Calculations with PBE+rVV10L, carried out in VASP 6.6.1, give the Fermi velocity, density of states near the Fermi level, volume per atom and density of the 14 elemental crystals listed below.

```
crystal  structure  mean Fermi velocity (×10⁵ m/s)  DOS within 0.2 eV of the Fermi level (states/eV per atom)  volume per atom (Å³)  density (g/cm³)
Ga            Cmce                            7.64                                                        0.2                19.849            5.833
Ag             fcc                           14.02                                                        0.3                17.378           10.307
Ag             bcc                           13.64                                                        0.3                17.564           10.198
Au             bcc                           13.84                                                        0.3                17.650           18.531
W              bcc                            7.98                                                        0.4                16.053           19.017
Bi           Pm-3m                           16.62                                                        0.6                34.529           10.050
Os             hcp                            7.76                                                        0.6                14.198           22.249
Ti             hcp                            2.72                                                        1.1                17.185            4.625
Pd             bcc                            4.66                                                        1.3                15.186           11.636
Ta             bcc                            5.94                                                        1.3                18.141           16.563
Nb             bcc                            5.49                                                        1.6                18.201            8.476
Pt             fcc                            4.18                                                        1.8                15.455           20.960
Pt             hcp                            3.64                                                        2.0                15.568           20.808
Y              hcp                            2.59                                                        2.0                32.336            4.566
```

In most cases, a crystal with a higher Fermi velocity has a lower density of states near the Fermi level. Compared with Ga, Bi has the higher Fermi velocity (16.62 ×10⁵ m/s against 7.64 ×10⁵ m/s). Even so, its density of states near the Fermi level is higher: 0.6 states/eV per atom against 0.2 states/eV per atom.